### Ionisation energy, electron affinity and minimum direct gap of single layers

For 16 single layers, the ionisation energy, electron affinity and minimum direct gap were calculated with PBE0@PBE using GPAW 26.7.0, and the results are collected in the table below. Prior to these calculations, all structures had been relaxed using PBE+D3(BJ).

```
crystal,ionisation energy (eV),electron affinity (eV),minimum direct gap (eV)
Bi2Te2S,6.133,3.99,2.405
AuBr,6.308,2.68,3.631
SnO,6.398,2.34,4.304
ZrHf2Se4S2,6.446,4.41,2.206
ZrHf3Se4S4,6.549,4.34,2.211
ZrHfSe2S2,6.611,4.51,2.196
P2S3,6.613,2.66,3.983
Hf2SnSe3S3,6.749,4.84,2.387
HfPtS4,6.784,4.64,2.693
HfS3,6.837,4.12,2.756
PbI2,7.223,3.18,4.343
ZrHf2S6,7.231,4.50,2.926
ZrHf3S8,7.263,4.49,2.778
ZrS2,7.275,4.52,3.525
InS,7.291,3.88,3.502
AlCl3,9.280,1.50,7.803
```

- The largest minimum direct gap in the table belongs to AlCl3 (7.803 eV). The smallest minimum direct gap belongs to ZrHfSe2S2 (2.196 eV).
- As a rule, though not without exceptions, the crystals with a larger minimum direct gap are those with a smaller electron affinity.
- ZrS2 and Bi2Te2S illustrate an exception: the minimum direct gap of ZrS2 (3.525 eV) is larger than that of Bi2Te2S (2.405 eV), but the electron affinity of ZrS2 (4.52 eV) is larger than that of Bi2Te2S (3.99 eV).
- If the table is divided according to whether the crystals contain sulfur, the 12 that do have a mean minimum direct gap of 2.797 eV and the rest 5.020 eV.